# Crystals that contain hafnium: formation energy and minimum direct gap

For this table I ran the unnamed code with PBEsol on 7 crystals that contain hafnium and took their formation energy and minimum direct gap from the output.

```
crystal                formation energy (eV/atom)  minimum direct gap (eV)
Zr2HfO6 (P-3m1)                           -3.4813                     3.69
ZrHfTi2S8 (Pmm2)                          -1.3273                     0.63
ZrHfTi2O8 (I-4m2)                         -3.2376                     3.53
HfTiO4 (Cm)                               -3.2749                     3.26
HfSnS4 (Cm)                               -0.8144                     0.56
ZrHfSi4N8 (Pm)                            -1.1499                     2.23
Zr2Hf4SiGeO16 (P-4m2)                     -3.0520                     3.87
```

The spread in minimum direct gap is set by Zr2Hf4SiGeO16, at 3.87 eV, and HfSnS4, at 0.56 eV. As far as I can see, formation energy tends to drop as minimum direct gap rises in this set.

One case that goes against this is Zr2Hf4SiGeO16 and HfTiO4: Zr2Hf4SiGeO16 has the larger minimum direct gap of the two (3.87 eV against 3.26 eV), yet its formation energy of -3.0520 eV/atom is higher than the -3.2749 eV/atom of HfTiO4. Split by whether they contain oxygen, the crystals give mean minimum direct gaps of 3.59 eV (those 4) and 1.14 eV (the rest).